# A table of gap between filled and empty levels and maximum atomic spin moment for point defects in crystals that contain chromium

All values in the table are calculated results: the gap between filled and empty levels and maximum atomic spin moment of 6 point defects in crystals that contain chromium, obtained with LDA in CP2K. All crystal structures come from an earlier relaxation with rev-vdW-DF2.

| crystal | crystal structure | defect | gap between filled and empty levels (eV) | max. spin moment of an atom (μB) |
|---|---|---|---|---|
| CrCl3 | P3_212 | Cl vacancy (site 2 of 3), cell of 23 atoms | 0.29 | 3.55 |
| CrBrO | Pmmn | Br vacancy, cell of 23 atoms | 0.25 | 3.49 |
| CrSiTe3 | R-3 | C interstitial, cell of 31 atoms | 0.23 | 3.50 |
| CrInCl2O2 | Pmm2 | Sn-doped, cell of 24 atoms | 0.16 | 2.98 |
| CrGaS2Br2 | Pmm2 | 16.7% Hg | 0.00 | 3.13 |
| CrMoSe2S2 | P3m1 | Cr vacancy, cell of 23 atoms | 0.00 | 0.87 |

In general, the gap between filled and empty levels and the maximum atomic spin moment go up together, although not in every case. This does not hold for the Br vacancy in CrBrO and the C interstitial in CrSiTe3, though: the gap between filled and empty levels of the Br vacancy in CrBrO is larger (0.25 eV compared with 0.23 eV), yet its maximum atomic spin moment is smaller than that of the C interstitial in CrSiTe3 (3.49 μB compared with 3.50 μB).